# The formation energy and maximum atomic spin moment of crystals of space group Fm-3m that contain palladium

Calculations with PBE in VASP provided the formation energy and maximum atomic spin moment of 12 crystals of space group Fm-3m that contain palladium, which are listed in the table below. The mean atomic mass in the table is not a calculated result but follows directly from the chemical formula.

```
crystal       mean atomic mass (u)  formation energy (eV/atom)  max. spin moment of an atom (μB)
Ti2MnPd20C6                   81.1                        0.23                               3.9
Fe20Pd3As6                    65.0                        0.08                               2.5
Ni7Pd                         64.7                        0.03                               0.7
FePd3                         93.8                       -0.01                               3.3
Sc6Mn16Pd7                    65.3                       -0.07                               3.5
V3Cu8Pd12P6                   73.2                       -0.15                               2.5
Ni12Pd8W3Si6                  78.5                       -0.20                               0.0
V3Pd20B6                      80.9                       -0.21                               1.9
Ta6Ga16Ni6Pd                  91.7                       -0.23                               0.0
V6Ga16Pd7                     74.7                       -0.30                               1.8
V6Zn8Al8Pd7                   61.7                       -0.31                               0.0
Zr6NiPd6Si16                  58.4                       -0.40                               0.0
```

With 0.23 eV/atom, the formation energy of Ti2MnPd20C6 is the highest in the table. That of Zr6NiPd6Si16, -0.40 eV/atom, is the lowest. In general, a larger maximum atomic spin moment goes with a higher formation energy, although the trend is not strict. The trend does not hold for V3Cu8Pd12P6 and Ni7Pd. Although the maximum atomic spin moment of V3Cu8Pd12P6 is larger, at 2.5 μB compared with 0.7 μB, its formation energy is lower: -0.15 eV/atom against 0.03 eV/atom. Splitting the table by whether the crystals contain vanadium gives a mean formation energy of -0.24 eV/atom for those 4 and -0.07 eV/atom for the rest.